**Calculated maximum atomic orbital moments for crystals of the Cu3Au type**

The maximum atomic orbital moments given here for 12 crystals of the Cu3Au type were obtained by calculation, using r2SCAN+SOC as implemented in VASP. All crystal structures in this set come from an earlier relaxation with r2SCAN. The mean atomic mass in the table is not a result of the calculations. It follows directly from the chemical formula.

| crystal | max. orbital moment of an atom (μB) | mean atomic mass (u) |
|---|---|---|
| Mn3Ge | 0.003 | 59 |
| CoPt3 | 0.082 | 161 |
| Mn3Sn | 0.007 | 71 |
| FeNi3 | 0.047 | 58 |
| Fe3As | 0.054 | 61 |
| Fe3Pt | 0.086 | 91 |
| Ni3Pt | 0.101 | 93 |
| CoAg3 | 0.075 | 96 |
| Co3Pt | 0.076 | 93 |
| FePd3 | 0.061 | 94 |
| NiPt3 | 0.079 | 161 |
| CrRh3 | 0.037 | 90 |

The largest maximum atomic orbital moment in the table belongs to Ni3Pt, at 0.101 μB. The smallest belongs to Mn3Ge, at 0.003 μB. There is a tendency, with some exceptions, for the maximum atomic orbital moment to be larger in crystals where the mean atomic mass is higher. Not every pair follows the trend. CoAg3, whose mean atomic mass is higher than that of Fe3Pt (96 u versus 91 u), has a maximum atomic orbital moment of 0.075 μB, which is smaller than the 0.086 μB found for Fe3Pt. The mean atomic mass hardly separates Ni3Pt (93 u) from FePd3 (94 u), whereas the maximum atomic orbital moment does: 0.101 μB for Ni3Pt and 0.061 μB for FePd3.